**Crystals of four elements: mean nearest-neighbour distance and transverse speed of sound**

Calculated mean nearest-neighbour distance and transverse speed of sound for 9 crystals of four elements follow. Method: MACE-MPA-0, program: MACE 0.3.16.

| crystal | structure | mean nearest-neighbour distance (Å) | transverse speed of sound (km/s) |
|---|---|---|---|
| Mg2HfTiO6 | P4/mmm | 2.082 | 3.80 |
| K2HfRuO6 | Fm-3m | 2.142 | 3.80 |
| Ba2TiSnO6 | P4/mmm | 2.196 | 3.73 |
| Be2CdHgS4 | P3m1 | 2.229 | 2.24 |
| Mg2ScCuS4 | I-42m | 2.402 | 2.50 |
| Al2Ni6BiSb | Pmm2 | 2.418 | 2.34 |
| NiPd2PtSi4 | P4mm | 2.421 | 2.65 |
| ZnCu2GeTe4 | Aem2 | 2.612 | 1.75 |
| NiCuAuSn | Pmn2_1 | 2.685 | 1.54 |

NiCuAuSn has the largest mean nearest-neighbour distance, 2.685 Å. Mg2HfTiO6 has the smallest, 2.082 Å. The table shows mean nearest-neighbour distance falling as transverse speed of sound rises. Crystals with a higher transverse speed of sound mostly have a smaller mean nearest-neighbour distance. The tendency does not hold for NiPd2PtSi4 and Be2CdHgS4. Despite a higher transverse speed of sound (2.65 km/s against 2.24 km/s), NiPd2PtSi4 has a larger mean nearest-neighbour distance, 2.421 Å against 2.229 Å.

Some of these crystals exist only on paper. The calculations do not show which of them can be made.